### Calculated values of gap between filled and empty levels and defect formation energy for point defects in crystals that contain silver

The following table contains the calculated gap between filled and empty levels and defect formation energy for 8 point defects in crystals that contain silver. All values were obtained with PBEsol in SIESTA 5.4.2.

```
crystal     crystal structure                                      defect  gap between filled and empty levels (eV)  defect formation energy (eV)
TaAgO3                   R-3c                Ta vacancy, cell of 39 atoms                                      0.04                          13.7
Li4AgF5                  C2/m  Li vacancy (6-fold site), cell of 29 atoms                                      0.00                           5.1
Al2CuAgSe4                I-4  Al vacancy (site 1 of 2), cell of 31 atoms                                      0.00                           3.4
CrAgS2                    R3m   S vacancy (6-fold site), cell of 27 atoms                                      0.55                           2.2
GaCd2AgSe4             Pmn2_1  Se vacancy (site 2 of 3), cell of 31 atoms                                      0.85                           2.2
Cs2YAgBr6               Fm-3m            H interstitial, cell of 31 atoms                                      2.08                           2.1
AgSbS2                   C2/c                Sb vacancy, cell of 31 atoms                                      0.00                           1.7
CuAg7O4                  R-3m           Cu interstitial, cell of 25 atoms                                      0.00                           0.3
```

The data gave no indication that the defect formation energy and the gap between filled and empty levels were related. The defects were treated as neutral. Their energies were taken relative to the pure elements as the reservoir for added or removed atoms.